For 14 crystals that contain iron, I calculated the net spin moments per atom with TPSS in VASP 6.6.1. The results are in the table below. For the structures themselves, I relied on an earlier relaxation with r2SCAN. The column for mean atomic mass requires no calculation, since it follows from the formula.

```
crystal             mean atomic mass (u)  net moment per atom (μB)
TaFePb2O6 (P4/mmm)                    75                      0.43
BiFeO3 (R3m)                          63                      0.96
BiFeO3 (R3c)                          63                      0.00
Ba2TaFeO6 (P4/mmm)                    61                      0.42
AlFeBi2O6 (R3)                        60                      0.50
LuFe2BiO6 (P4/mmm)                    59                      0.57
Hf2NbFeO8 (Cmm2)                      53                      0.25
Sr2TaFeO6 (P4/mmm)                    51                      0.39
Sr2HfFeO6 (Fm-3m)                     51                      0.20
AlFe3C (Pm-3m)                        41                      0.70
Ca2TaFeO6 (P4/mmm)                    41                      0.36
FeB (Cmcm)                            33                      0.79
Fe2O3 (R-3c)                          32                      1.68
FeBO3 (R-3c)                          23                      0.00
```

Across these crystals, the mean atomic mass and the net spin moment per atom vary without any clear relation to each other.